## Calculated formation energy and mean nearest-neighbour distance of crystals that contain cadmium

For 12 crystals that contain cadmium, formation energy and mean nearest-neighbour distance were computed. The method was MACE-MPA-0, and the program was MACE. The table shows the results.

| crystal | structure | formation energy (eV/atom) | mean nearest-neighbour distance (Å) |
|---|---|---|---|
| Cd3HgTe4 | P-43m | -0.416 | 2.8808 |
| Cd2HgTe3 | C222_1 | -0.391 | 2.8792 |
| Cd2Pb2Te2SeS | P1 | -0.437 | 2.8241 |
| Zn3CdTe4 | Amm2 | -0.483 | 2.7116 |
| MnCdTeSe | I-4m2 | -0.419 | 2.6726 |
| ZnCd5Se4S2 | R3 | -0.655 | 2.5439 |
| ZnCdSeS | R3m | -0.694 | 2.4881 |
| Be3CdTe3Se | Pmm2 | -0.448 | 2.4260 |
| Sr2CdOsO6 | Fm-3m | -1.927 | 2.1627 |
| ZnCdCu8O10 | R-3m | -0.654 | 2.1373 |
| Zn2CdO3 | I4/mmm | -1.268 | 2.1330 |
| MgSc2In2CdO8 | Pm | -2.393 | 2.0715 |

The formation energy is highest for Cd2HgTe3 (-0.391 eV/atom) and lowest for MgSc2In2CdO8 (-2.393 eV/atom). Where the mean nearest-neighbour distance is larger, the formation energy is mostly higher too. ZnCd5Se4S2 does not follow this. Its mean nearest-neighbour distance is larger than that of Be3CdTe3Se, 2.5439 Å against 2.4260 Å. Yet its formation energy is lower: -0.655 eV/atom against -0.448 eV/atom. 4 crystals contain oxygen. Their mean formation energy is -1.560 eV/atom. For the others it is -0.493 eV/atom.